## Films that contain oxygen: calculated ionisation energy, mean nearest-neighbour distance and electron affinity

Each of the 9 films that contain oxygen in the table was calculated with PBE in VASP, and the columns give the resulting ionisation energy, mean nearest-neighbour distance and electron affinity.

| crystal | crystal structure | film | ionisation energy (eV) | mean nearest-neighbour distance (Å) | electron affinity (eV) |
|---|---|---|---|---|---|
| TiO2(100) | C2/m | 17.6 Å | 7.443 | 1.86 | 4.71 |
| ZrTiO4(100) | P-42_1m | 9.5 Å | 7.428 | 1.90 | 4.52 |
| MgSnO2(100) | P4/nmm | 7.8 Å | 4.420 | 2.03 | 4.40 |
| SiGeO4(001) | P2/c | 9.3 Å | 7.409 | 1.73 | 4.21 |
| MgTiO3(100) | C2/m | 6.3 Å | 7.568 | 1.88 | 3.60 |
| MgHf2O5(010) | Cmcm | 10.4 Å | 7.096 | 1.98 | 3.54 |
| HfO2(100) | P4_2/mnm | 4.9 Å | 7.645 | 1.96 | 3.42 |
| ZrHfO4(001) | P2_1/c | 10.8 Å | 6.503 | 2.02 | 2.98 |
| Cs2O(11-20) | R-3m | 8.5 Å | 2.046 | 2.68 | 1.43 |

Crystals with a larger mean nearest-neighbour distance mostly have a lower ionisation energy, though not without exception. HfO2(100) has a larger mean nearest-neighbour distance than SiGeO4(001) (1.96 Å against 1.73 Å), yet its ionisation energy is higher: 7.645 eV against 7.409 eV. The mean nearest-neighbour distance ranges from 1.73 Å for SiGeO4(001) to 2.68 Å for Cs2O(11-20).